Elastic constant C33, shear modulus, Debye temperature and band gap across crystals that contain strontium

Table below has 8 crystals that contain strontium. Columns: elastic constant C33, shear modulus, Debye temperature and band gap. All values calculated with PBEsol in the unnamed plane-wave code.

| crystal | structure | C33 (GPa) | shear modulus (GPa) | elastic Debye temperature (K) | band gap (eV) |
|---|---|---|---|---|---|
| KSrNb2O6 | P4/mmm | 401.6 | 107.22 | 636.7 | 0.00 |
| Sr2Ti2O5 | P4/mmm | 170.7 | 80.70 | 565.0 | 0.00 |
| SrFeO2 | P4/mmm | 153.8 | 79.01 | 524.4 | 0.00 |
| SrCaRu2O6 | P4/mmm | 312.4 | 72.14 | 508.5 | 0.00 |
| SrSn2PbO6 | P4/mmm | 301.9 | 90.46 | 475.3 | 1.42 |
| SrCd2F6 | P-3m1 | 132.5 | 29.61 | 318.9 | 3.64 |
| SrPdP | P6_3/mmc | 106.0 | 34.76 | 293.4 | 0.00 |
| SrCdGe | P-6m2 | 50.9 | 26.76 | 240.8 | 0.00 |

Sorting by shear modulus roughly sorts by Debye temperature too. A higher shear modulus mostly goes with a higher Debye temperature. One case that does not fit: SrSn2PbO6 against SrFeO2. The shear modulus of SrSn2PbO6 is higher (90.46 GPa against 79.01 GPa). Its Debye temperature is lower (475.3 K against 524.4 K).

PBEsol usually gives band gaps smaller than measured. These calculations do not show whether all of these crystals can be made. Some exist only on paper.